Here 17 films that contain arsenic are set out with their minimum direct gap, electron affinity and surface energy. None of these figures is measured: each was computed with PBEsol in GPAW 26.7.0.

```
crystal,crystal structure,film,minimum direct gap (eV),electron affinity (eV),surface energy (J/m²)
B6As(10-11),R-3m,9.7 Å,0.273,5.29,2.83
Al3As2P(100),I-4m2,6.0 Å,0.502,5.19,0.92
Al4GaAs5(010),Cm,6.0 Å,0.564,5.10,0.83
Al6SbAsP4(010),Cm,17.9 Å,1.014,4.58,0.98
Al2AsP(11-20),P3m1,5.9 Å,1.351,4.55,0.86
GaAlAs2(110),I-42d,18.0 Å,1.309,4.32,0.77
Ga4InAs5(100),I-4,13.7 Å,0.793,4.25,0.94
CdSnAs2(110),I-42d,4.3 Å,1.143,4.23,0.47
Ga2AsCl(100),Pmn2_1,4.0 Å,1.371,4.10,0.25
AlGa3In2As6(10-10),P31m,12.3 Å,1.013,3.98,0.54
Ca2Si2As3Br3(010),Cm,6.2 Å,1.414,3.97,0.04
Hg2AsI(11-20),R3m,6.8 Å,1.625,3.89,0.11
Tl3AsSe3(11-20),R3m,14.7 Å,0.809,3.83,0.26
AlIn2AsP2(11-20),P3m1,4.1 Å,1.959,3.72,0.56
Ga4As3P(010),Cm,4.0 Å,1.780,3.71,0.58
In3As2P(100),I-4m2,4.3 Å,1.480,3.66,0.50
K2HgAs(10-10),P6_3/mmc,9.0 Å,0.283,2.23,0.09
```

The largest electron affinity in the table belongs to B6As(10-11), at 5.29 eV, and the smallest to K2HgAs(10-10), at 2.23 eV. Crystals with a higher surface energy tend, on the whole, to have a larger electron affinity as well. Compare Ga4As3P(010) with Ga2AsCl(100): Ga4As3P(010) has the higher surface energy, 0.58 J/m² as against 0.25 J/m², and yet its electron affinity (3.71 eV) is smaller than that of Ga2AsCl(100) (4.10 eV).